## Data on density and mean nearest-neighbour distance for crystals of space group Pmn2_1 that contain tin

Calculations with PBE in VASP supplied the density and mean nearest-neighbour distance shown here for 13 crystals of space group Pmn2_1 that contain tin. The mean atomic mass needs no calculation beyond the formula itself.

```
crystal     mean atomic mass (u)  density (g/cm³)  mean nearest-neighbour distance (Å)
Mn2Ir2SiSn                 106.9           11.223                               2.5204
CoAgSnSb                   101.8            8.569                               2.6518
Ag8SnSe6                    97.0            6.699                               2.6068
ScNbSn2                     93.8            7.035                               2.8439
CoCuSn2                     90.0            8.683                               2.6149
NiCuPdSn                    86.8            9.826                               2.6839
Ge3Sn                       84.1            5.215                               2.5346
Si2Ge3Sn                    65.5            4.459                               2.4442
HfSnO4                      60.2            7.895                               2.0917
Cu2ZnSnS4                   54.9            4.459                               2.3394
Sc2SnPbO6                   51.2            6.574                               2.1351
ZrSnO4                      45.7            5.891                               2.0964
TiSnO4                      38.4            5.480                               2.0083
```

Sorting by mean atomic mass shows a tendency: the higher the mean atomic mass, the larger the mean nearest-neighbour distance, with some departures. For Mn2Ir2SiSn (mean atomic mass 106.9 u, mean nearest-neighbour distance 2.5204 Å) and NiCuPdSn (mean atomic mass 86.8 u, mean nearest-neighbour distance 2.6839 Å), the tendency fails: the higher mean atomic mass belongs to Mn2Ir2SiSn, yet its mean nearest-neighbour distance is smaller. ScNbSn2 has the largest mean nearest-neighbour distance in the table, at 2.8439 Å, and TiSnO4 the smallest, at 2.0083 Å.

Calculations like these say nothing about whether all the crystals can be made. Some of them exist only on paper.